All the values in the table below come from calculations, not measurements: SevenNet-0+D3(BJ) in SevenNet was used to work out the lattice parameter a, elastic constant C44 and Poisson's ratio of 9 crystals of space group P4mm.

```
crystal   a (Å)  C44 (GPa)  Poisson's ratio
MgSn5O6   3.843          1           0.2940
MgPbO2    3.969          5           0.2814
BaZrI2O2  3.887         10           0.2649
LaBiI2O2  4.069         10           0.2646
ZrPbI2O2  3.825         12           0.2809
SrZrI2O2  3.845         13           0.2470
CaZrI2O2  3.794         14           0.2160
SrTaNO2   4.016         87           0.2607
BaTaNO2   4.091         97           0.2465
```

As a rule, crystals with a higher Poisson's ratio have a lower elastic constant C44, though there are exceptions. Compare ZrPbI2O2 with LaBiI2O2. Although ZrPbI2O2 has the higher Poisson's ratio of the two (0.2809 and 0.2646), its elastic constant C44 of 12 GPa is higher than the 10 GPa of LaBiI2O2. Although SrZrI2O2 and BaTaNO2 are almost level in Poisson's ratio (0.2470 against 0.2465), the elastic constant C44 of SrZrI2O2 is 13 GPa and that of BaTaNO2 is 97 GPa. The highest elastic constant C44 in this table is that of BaTaNO2, 97 GPa, while the lowest is that of MgSn5O6, 1 GPa.